Calculated formation energy, volume per atom, basal-plane product of resistivity and mean free path and basal-plane Drude plasma energy of crystals of four elements

This table gives the formation energy, volume per atom, basal-plane product of resistivity and mean free path and basal-plane Drude plasma energy of 16 crystals of four elements. All values were calculated with PBE using VASP.

| crystal | formation energy (eV/atom) | volume per atom (Å³) | basal-plane product of resistivity and mean free path (×10⁻¹⁶ Ω m²) | basal-plane Drude plasma energy (eV) |
|---|---|---|---|---|
| ZrCoRuSi2 (I-4m2) | −0.78 | 14.678 | 17.0 | 3.70 |
| ZrNiRuSi2 (I-4m2) | −0.79 | 14.698 | 15.9 | 3.84 |
| YGa2Ni2C (I4/mmm) | −0.24 | 15.357 | 15.8 | 3.84 |
| Al3NiRhRu (P4mm) | −0.82 | 13.090 | 14.2 | 4.52 |
| ZrHf2C2N (P3m1) | −1.30 | 12.444 | 13.6 | 5.67 |
| Al3CoNiRu (P4mm) | −0.65 | 12.484 | 13.3 | 4.25 |
| Hf2TiC2N (P3m1) | −1.24 | 11.569 | 12.7 | 5.21 |
| TiAlCoNi (P4mm) | −0.52 | 12.767 | 11.6 | 3.94 |
| Zr2VCN2 (P3m1) | −1.25 | 11.241 | 11.0 | 4.39 |
| HfVWC3 (P3m1) | −0.43 | 10.629 | 10.7 | 4.45 |
| Al3NiPtRu (P4mm) | −0.79 | 13.453 | 10.2 | 5.82 |
| InCuAuSn (P3m1) | −0.13 | 21.233 | 9.6 | 7.63 |
| TiAlCoAg (P4mm) | −0.28 | 14.644 | 9.3 | 4.46 |
| CuAuSnBi (P3m1) | −0.05 | 22.980 | 9.3 | 7.67 |
| TaAlCoCu (P4mm) | −0.25 | 13.501 | 9.0 | 5.12 |
| ZrHfTiN3 (P3m1) | −1.73 | 11.174 | 8.0 | 6.79 |

I obtain the highest basal-plane Drude plasma energy for CuAuSnBi, with 7.67 eV, and the lowest for ZrCoRuSi2, with 3.70 eV. In general, the basal-plane Drude plasma energy is lower where the basal-plane product of resistivity and mean free path is larger, though not in every case.

The tendency does not hold for ZrHf2C2N and HfVWC3. The basal-plane product of resistivity and mean free path of ZrHf2C2N is larger (13.6 ×10⁻¹⁶ Ω m², against 10.7 ×10⁻¹⁶ Ω m² for HfVWC3). Its basal-plane Drude plasma energy is higher (5.67 eV, against 4.45 eV). The mean basal-plane Drude plasma energy is 6.81 eV among the 3 crystals that contain copper and 4.68 eV among the others.